For 6 hafnium-doped crystals, we calculated the density of states near the Fermi level and substitution energy. The calculations used r2SCAN and were carried out in VASP.

<table>
<tr><th>crystal</th><th>crystal structure</th><th>defect</th><th>DOS within 0.4 eV of the Fermi level (states/eV per atom)</th><th>substitution energy (eV)</th></tr>
<tr><td>V5SiB2</td><td>I4/mcm</td><td>Hf-doped, cell of 32 atoms</td><td>0.4</td><td>1.014</td></tr>
<tr><td>Zr2CN</td><td>R-3m</td><td>Hf-doped, cell of 28 atoms</td><td>0.2</td><td>-0.138</td></tr>
<tr><td>Ta2NbWMo2</td><td>Cmm2</td><td>Hf-doped, cell of 24 atoms</td><td>0.7</td><td>0.531</td></tr>
<tr><td>YZrN2</td><td>R-3m</td><td>Hf-doped, cell of 28 atoms</td><td>0.2</td><td>-0.121</td></tr>
<tr><td>Ti3VAl2C2</td><td>P3m1</td><td>Hf-doped, cell of 32 atoms</td><td>0.4</td><td>0.298</td></tr>
<tr><td>ZrTiSi4</td><td>F222</td><td>Hf-doped, cell of 36 atoms</td><td>0.3</td><td>0.073</td></tr>
</table>

As a rule, the substitution energy is higher where the density of states near the Fermi level is higher. Hf-doped Ta2NbWMo2 and Hf-doped V5SiB2 go against this tendency. Hf-doped Ta2NbWMo2 has the higher density of states near the Fermi level, 0.7 states/eV per atom against 0.4 states/eV per atom. Yet its substitution energy is lower, 0.531 eV against 1.014 eV.